Table 1 gives calculated values of volume per atom, net spin moment per atom and formation energy for 15 crystals that contain manganese. The calculations used PBE and were run in VASP. Mean atomic masses are fixed by the composition. They do not depend on the calculations.

\begin{tabular}{lrrrr}
\hline
crystal & volume per atom (Å³) & net moment per atom (μB) & formation energy (eV/atom) & mean atomic mass (u) \\
\hline
Mn2OsC2 (P4/mbm) & 9.9 & 0.0 & 0.41 & 64.8 \\
LuMn5Sn (Pnma) & 15.1 & 0.4 & -0.03 & 81.2 \\
Mn2Fe3Ni7 (Pmmm) & 11.5 & 1.6 & -0.03 & 57.4 \\
Mg2Mn2In7Ni11 (C2/m) & 15.1 & 0.4 & -0.07 & 73.1 \\
MnFe4Ni3Pt2 (Pm) & 12.6 & 1.7 & -0.11 & 84.5 \\
La2Mn5C4 (Fmmm) & 11.9 & 0.4 & -0.12 & 54.6 \\
MnCo3Ge2 (Pnma) & 12.4 & 1.0 & -0.14 & 62.8 \\
MnWB8 (P2/m) & 8.0 & 0.1 & -0.18 & 32.5 \\
Zr3V2MnB6 (Immm) & 11.9 & 0.0 & -0.23 & 41.3 \\
Hf2MnAl2Mo (Amm2) & 16.8 & 0.2 & -0.34 & 93.6 \\
HfMnAl (Amm2) & 15.9 & 0.0 & -0.35 & 86.8 \\
MnZnPd2 (Pmmm) & 14.7 & 1.1 & -0.39 & 83.3 \\
VMnN2 (R-3m) & 8.7 & 0.8 & -0.58 & 33.5 \\
Ba2CaMnP3 (Cmce) & 27.8 & 0.0 & -0.91 & 66.1 \\
RbYMn2O6 (P-6m2) & 12.4 & 0.6 & -1.90 & 38.0 \\
\hline
\end{tabular}

Within this table, the volume per atom and the net spin moment per atom show no evident correlation. Averaged over the 3 crystals that contain nickel, the net spin moment per atom is 1.2 μB. For the rest of the table the mean is 0.4 μB. The densities here are likely slightly too low. PBE usually gives volumes a little larger than measured. The calculations do not establish that all of these crystals can be made. Several exist only as theoretical structures.